The 10 point defects in crystals that contain oxygen in the following table are characterised by their distance to the site's neighbours, change in volume per atom and maximum gap near the Fermi level, each value being the result of a calculation with r2SCAN in the unnamed plane-wave code.

```
crystal   crystal structure                      defect  mean distance to neighbours (Å)  change in volume (%)  max. gap near the Fermi level (eV)
InGaZnO4                R3m  Co-doped, cell of 28 atoms                            1.984                -3.509                               1.656
In2O3                  R-3c  Cu-doped, cell of 30 atoms                            2.055                -2.126                               1.253
ZnGeO3                 Pnma  Si-doped, cell of 40 atoms                            1.821                -1.365                               2.922
TaNbO5                   Pm   F-doped, cell of 28 atoms                            2.026                 0.439                               2.365
Ca4P2O               I4/mmm   N-doped, cell of 35 atoms                            2.258                 0.677                               1.575
K2CO3                  C2/c                       25% B                            1.358                 1.129                               4.130
LaVO4                P2_1/c  Ta-doped, cell of 24 atoms                            1.859                 1.758                               3.858
GaCuSiO4                 Cc  Pb-doped, cell of 42 atoms                            2.368                 4.048                               0.782
Mg2VO3                 Immm   S-doped, cell of 36 atoms                            2.305                 4.465                               2.031
MoBi6O12                R-3                     4.17% S                            2.616                 6.382                               2.117
```

Comparing the maximum gap near the Fermi level with the distance to the site's neighbours, one finds that a larger maximum gap near the Fermi level goes with a smaller distance to the site's neighbours in most of the table. Compare MoBi6O12 with 4.17% S and Cu-doped In2O3. Although the maximum gap near the Fermi level of MoBi6O12 with 4.17% S is larger (2.117 eV against 1.253 eV), its distance to the site's neighbours (2.616 Å) is larger than the 2.055 Å of Cu-doped In2O3. Of the crystals listed, K2CO3 with 25% B has the largest maximum gap near the Fermi level, 4.130 eV, and Pb-doped GaCuSiO4 the smallest, at 0.782 eV.